All mean nearest-neighbour distance, density, maximum atomic spin moment and formation energy values in the following table come from PBE calculations in VASP. The table covers 19 crystals of space group Amm2.

| crystal | mean nearest-neighbour distance (Å) | density (g/cm³) | max. spin moment of an atom (μB) | formation energy (eV/atom) |
|---|---|---|---|---|
| Hf3VO8 | 1.9983 | 9.09 | 1.0 | -3.1259 |
| Sc2TiFeO6 | 1.8837 | 2.87 | 3.4 | -2.7949 |
| KHf2FeO6 | 2.0770 | 6.49 | 3.9 | -2.4908 |
| Be3CuO4 | 1.6695 | 3.78 | 0.6 | -2.0542 |
| Mg2ZnCuO4 | 1.9580 | 3.94 | 0.6 | -1.7357 |
| NbFeSn2O6 | 1.9604 | 5.72 | 3.9 | -1.6994 |
| TiFeBi2O6 | 1.9360 | 6.55 | 3.5 | -1.6795 |
| AlFeBi2O6 | 1.8987 | 6.85 | 3.9 | -1.6206 |
| Fe3O5 | 1.8824 | 4.69 | 3.5 | -1.1536 |
| Zr3CoPd2Ge3 | 2.5794 | 8.37 | 0.3 | -0.7947 |
| FeNiB2 | 1.9631 | 7.05 | 1.2 | -0.3259 |
| MnFeNiPdPt4 | 2.6691 | 15.19 | 3.7 | -0.2591 |
| MnFeNi3PdPt2 | 2.5898 | 12.30 | 3.6 | -0.1998 |
| MnFeCoPt | 2.5259 | 11.37 | 3.5 | -0.1120 |
| FePtB2 | 2.0268 | 11.94 | 1.4 | -0.1046 |
| Fe3NiPdPt | 2.5776 | 11.13 | 2.9 | -0.1026 |
| Cr2PI | 2.5602 | 5.46 | 3.1 | -0.0041 |
| Mn3Au3Sn2 | 2.8244 | 11.21 | 3.7 | 0.0891 |
| CoCu2Mo | 2.5385 | 9.28 | 0.6 | 0.2330 |

- On the whole, mean nearest-neighbour distance rises with density in this table, though not in every case.
- Among the exceptions I count FePtB2 and Zr3CoPd2Ge3. Here the crystal with the higher density, FePtB2 (11.94 g/cm³ against 8.37 g/cm³), has the smaller mean nearest-neighbour distance (2.0268 Å against 2.5794 Å).
- If I take only the 5 crystals that contain platinum, the mean density is 12.39 g/cm³. Without them it is 6.53 g/cm³.
- Of all entries, MnFeNiPdPt4 has the highest density, at 15.19 g/cm³, and Sc2TiFeO6 the lowest, at 2.87 g/cm³.